The values in the following table, the density, mean nearest-neighbour distance and minimum direct gap of 13 crystals of space group Amm2, were obtained from r2SCAN+rVV10 calculations in the unnamed code. Only the mean atomic mass is not a calculated result. It is obtained from the formula.

| crystal | density (g/cm³) | mean nearest-neighbour distance (Å) | mean atomic mass (u) | minimum direct gap (eV) |
|---|---|---|---|---|
| B4AsN3 | 3.022 | 1.55 | 20.02 | 0.40 |
| AlB2PN2 | 2.311 | 1.57 | 17.93 | 1.15 |
| GaB2PN2 | 3.188 | 1.58 | 25.06 | 1.26 |
| InB2PN2 | 3.912 | 1.61 | 32.57 | 0.86 |
| Ta3VO10 | 5.565 | 1.81 | 53.84 | 2.47 |
| BaNb6O16 | 5.243 | 1.97 | 41.34 | 2.89 |
| GaB2As2P | 3.768 | 1.97 | 45.36 | 0.63 |
| MgZn2CdO4 | 5.181 | 1.98 | 41.43 | 1.12 |
| Mg2ZnHgO4 | 5.791 | 1.98 | 47.32 | 1.00 |
| ScTaPb2O6 | 8.969 | 2.04 | 73.63 | 3.26 |
| Zr2TiPb3O9 | 7.994 | 2.06 | 66.39 | 3.21 |
| TaAlPb2O6 | 9.833 | 2.06 | 71.83 | 1.89 |
| Sr2ZrTiO6 | 5.168 | 2.07 | 41.03 | 3.52 |

Crystals with a higher density tend to have a higher mean atomic mass as well. One exception is BaNb6O16, which has a higher density than GaB2As2P (5.243 g/cm³ against 3.768 g/cm³) but a lower mean atomic mass (41.34 u against 45.36 u). Density is the mean atomic mass divided by the volume per atom, so a crystal with heavier atoms can still be less dense if each atom takes up enough room. This is the case for GaB2As2P, with 19.99 Å³ per atom against 13.09 Å³ for BaNb6O16. The series AlB2PN2 2.311 g/cm³, GaB2PN2 3.188 g/cm³, InB2PN2 3.912 g/cm³ changes only one element, each time for the next one down the group, and the density grows with every step. The highest density belongs to TaAlPb2O6 (9.833 g/cm³) and the lowest to AlB2PN2 (2.311 g/cm³).